**Data set: maximum shift of a host atom, outward shift of the neighbours and gap between filled and empty levels of point defects in crystals that contain selenium**

The unnamed code was used with r2SCAN to calculate the maximum shift of a host atom, outward shift of the neighbours and gap between filled and empty levels of the 10 point defects in crystals that contain selenium tabulated below.

```
crystal        crystal structure                                              defect  max. shift of a host atom (Å)  mean outward shift of neighbours (Å)  gap between filled and empty levels (eV)
SnPb3Se4                  Pmn2_1   Sn-on-Se antisite (site 2 of 3), cell of 32 atoms                            0.4                                  0.01                                       0.0
Mg2SnPbSe4                  Pmm2   Sn-on-Mg antisite (site 1 of 2), cell of 32 atoms                            0.2                                  0.13                                       0.6
Li2In2SeS3                    C2    Se-on-S antisite (site 2 of 2), cell of 48 atoms                            0.1                                  0.09                                       2.5
ScAsSe                    I4/mmm                        As vacancy, cell of 29 atoms                            0.2                                 -0.07                                       0.0
Cu2HgSnSe4                 I-42m                 Sn-on-Se antisite, cell of 32 atoms                            0.4                                  0.10                                       0.0
Sc2SeO2                   I4/mmm                        Sc vacancy, cell of 44 atoms                            0.2                                  0.13                                       0.0
Sn3PbSe4                   Pm-3m  Pb-on-Se antisite (next to 6 Sn), cell of 32 atoms                            0.1                                  0.07                                       0.0
Zn2CdHg3Se3S3               P31m                 Hg-on-Se antisite, cell of 36 atoms                            1.1                                  0.06                                       0.1
KMo3Se3                   P6_3/m                         K vacancy, cell of 27 atoms                            0.0                                  0.00                                       0.0
Zn2Cd2SeS3                   R3m          S vacancy (next to 4 Cd), cell of 31 atoms                            0.5                                 -0.37                                       1.5
```

Sorting by maximum shift of a host atom does not bring the values of outward shift of the neighbours into any recognisable order.